### Calculated band gap, effective hole mass and mean nearest-neighbour distance of crystals of three elements

What follows is a set of 7 crystals of three elements, with the band gap, effective hole mass and mean nearest-neighbour distance of each worked out by calculation with r2SCAN+rVV10+SOC in the unnamed code.

| crystal | structure | band gap (eV) | hole mass (mₑ) | mean nearest-neighbour distance (Å) |
|---|---|---|---|---|
| TlAsF6 | R-3 | 5.12 | 3.78 | 1.8884 |
| Hg3PbSe4 | P-43m | 0.42 | 1.20 | 2.6989 |
| PbSb2O6 | P-31m | 2.42 | 0.67 | 2.0568 |
| ZnSnTe2 | P-6m2 | 0.91 | 0.63 | 2.7353 |
| AlGa2N3 | Imm2 | 2.96 | 0.49 | 1.9035 |
| ZnSnSe2 | P-6m2 | 0.42 | 0.39 | 2.5439 |
| ScInS2 | P6_3/mmc | 0.57 | 0.29 | 2.7180 |

- Where the mean nearest-neighbour distance is larger, the band gap is usually smaller.
- The trend is not without exceptions. The mean nearest-neighbour distance of ZnSnTe2 is larger than that of ZnSnSe2, 2.7353 Å compared with 2.5439 Å, but the band gap of ZnSnTe2 is larger: 0.91 eV against 0.42 eV.
- With a mean nearest-neighbour distance of 1.8884 Å, TlAsF6 nearly matches AlGa2N3 at 1.9035 Å, yet the two part company on band gap, with 5.12 eV and 2.96 eV.